Point defects in crystals that contain aluminium: defect formation energy and maximum shift of a host atom

For 14 point defects in crystals that contain aluminium, the table gives the defect formation energy and maximum shift of a host atom that SevenNet 0.13.0 yields at the SevenNet-0 level.

```
crystal,crystal structure,defect,defect formation energy (eV),max. shift of a host atom (Å)
AlGaInSb3,Imm2,"Ga-on-In antisite, cell of 30 atoms",-0.1,0.13
AlCu,C2/m,"Al-on-Cu antisite (site 1 of 3), cell of 30 atoms",0.3,0.14
Al2AsP,R3m,"As-on-P antisite, +1.2% biaxial strain in the (0001) plane, cell of 52 atoms",0.3,0.08
NbAl6W,P4/mmm,"Nb-on-Al antisite (next to 8 Al, 2 Nb and 2 W), cell of 32 atoms",0.3,0.14
TaNb2Al9,Immm,"H interstitial, cell of 37 atoms",0.4,0.19
AlCo,CsCl type,"Co-on-Al antisite, cell of 32 atoms",0.4,0.03
Al,fcc,"H interstitial, cell of 28 atoms",0.8,0.21
AlGa5As6,P3m1,"Ga-on-As antisite (site 2 of 6), cell of 36 atoms",1.4,0.07
Al4CoNi3,Im-3m,"B interstitial, cell of 33 atoms",2.0,0.45
LaAlO3,I4/mcm,"O interstitial, cell of 41 atoms",2.2,0.72
GaAlAs2,P3m1,"Al vacancy (site 3 of 3), cell of 35 atoms",2.6,0.30
Al6Sb2As3P,Pmm2,"As vacancy (site 2 of 3), cell of 23 atoms",3.0,1.05
ScAlN2,Pmmm,"Sc vacancy, +1.6% biaxial strain in the (100) plane, cell of 63 atoms",6.3,0.66
Al2SiO5,Pnnm,"O vacancy (site 1 of 4), cell of 31 atoms",6.4,0.30
```

At 6.4 eV, the defect formation energy of the O vacancy in Al2SiO5 exceeds that of every other crystal here, and at -0.1 eV, the defect formation energy of the Ga-on-In antisite in AlGaInSb3 falls below all the rest. A larger maximum shift of a host atom tends to go with a higher defect formation energy in this set. An exception is the Al-on-Cu antisite in AlCu, whose maximum shift of a host atom of 0.14 Å is larger than that of the Ga-on-As antisite in AlGa5As6 (0.07 Å), while its defect formation energy, 0.3 eV, is lower than that of the Ga-on-As antisite in AlGa5As6, 1.4 eV. Another exception involves the O interstitial in LaAlO3 and the O vacancy in Al2SiO5. Although the maximum shift of a host atom of the O interstitial in LaAlO3 is larger (0.72 Å against 0.30 Å), the defect formation energy of the O interstitial in LaAlO3 is lower than that of the O vacancy in Al2SiO5 (2.2 eV against 6.4 eV). The energies given are for neutral defects and for exchange of atoms with the pure elements.